Calculated elastic constant C13, elastic constant C33 and maximum zone-centre phonon frequency without LO shift of crystals that contain gallium

For 10 crystals that contain gallium, we calculated the elastic constant C13, elastic constant C33 and maximum zone-centre phonon frequency without LO shift with PET-OMat-S, using UPET. The results are collected in the table below.

| crystal | C13 (GPa) | C33 (GPa) | max. phonon at Γ, no LO shift (cm⁻¹) |
|---|---|---|---|
| AgGaS2 (I-42d) | 51 | 71.9 | 333 |
| GaIn4As3P2 (R3m) | 28 | 108.2 | 310 |
| LaGa5Ir (P4/mmm) | 51 | 146.0 | 212 |
| Ga2NiAu (P3m1) | 80 | 146.8 | 250 |
| Sc3Al3Ga2Pt (P-62m) | 65 | 168.6 | 356 |
| Al4GaCu5 (P4/mmm) | 106 | 171.4 | 354 |
| Ga2BP3 (I-4m2) | 65 | 175.0 | 638 |
| Ga3InBi2N6 (P31m) | 69 | 179.9 | 597 |
| Ga3B2P5 (R3m) | 50 | 234.9 | 747 |
| ScGaInN3 (P3m1) | 85 | 345.8 | 597 |

The maximum zone-centre phonon frequency without LO shift ranges from 212 cm⁻¹ for LaGa5Ir to 747 cm⁻¹ for Ga3B2P5. Crystals with a higher maximum zone-centre phonon frequency without LO shift mostly show a higher elastic constant C33 too, although not every pair need follow this. Compare AgGaS2 and LaGa5Ir. AgGaS2 has the higher maximum zone-centre phonon frequency without LO shift, 333 cm⁻¹ against 212 cm⁻¹, yet the elastic constant C33 of AgGaS2, at 71.9 GPa, is lower than the 146.0 GPa of LaGa5Ir. Splitting the table, we find a mean maximum zone-centre phonon frequency without LO shift of 565 cm⁻¹ for the 3 crystals that contain phosphorus and of 386 cm⁻¹ for all others.